### Calculated values of minimum direct gap, mean nearest-neighbour distance and energy above the bulk for sheets that contain phosphorus

All values in the table below are results of calculations with r2SCAN+D3(BJ) in the unnamed code. They give the minimum direct gap, mean nearest-neighbour distance and energy above the bulk of 7 sheets that contain phosphorus.

| crystal | form | minimum direct gap (eV) | mean nearest-neighbour distance (Å) | energy above the bulk (J/m²) |
|---|---|---|---|---|
| MgPSe3 | single layer | 2.481 | 2.302 | 0.28 |
| Sn2AsPCl2 | single layer | 1.976 | 2.403 | 0.24 |
| Ge3As2P | single layer | 1.967 | 2.388 | 0.34 |
| AgBiP2Se6 | 3 layers | 1.861 | 2.326 | 0.31 |
| TiPBr | single layer | 1.610 | 2.495 | 0.38 |
| ZrTiP2Cl2 | 2 layers | 1.401 | 2.482 | 0.36 |
| Cu2WP2Cl2 | single layer | 0.936 | 2.266 | 0.36 |

The highest energy above the bulk in the table belongs to TiPBr, with 0.38 J/m², and the lowest to Sn2AsPCl2, with 0.24 J/m². The minimum direct gap and the energy above the bulk tend to move in opposite directions across the table. A counterexample is provided by TiPBr and Cu2WP2Cl2. The minimum direct gap is 1.610 eV for TiPBr and 0.936 eV for Cu2WP2Cl2, so that of TiPBr is larger. The energy above the bulk is 0.38 J/m² for TiPBr and 0.36 J/m² for Cu2WP2Cl2, so that of TiPBr is higher. For Sn2AsPCl2 and Ge3As2P, nearly equal values of minimum direct gap (1.976 eV, 1.967 eV) are accompanied by clearly different values of energy above the bulk (0.24 J/m², 0.34 J/m²).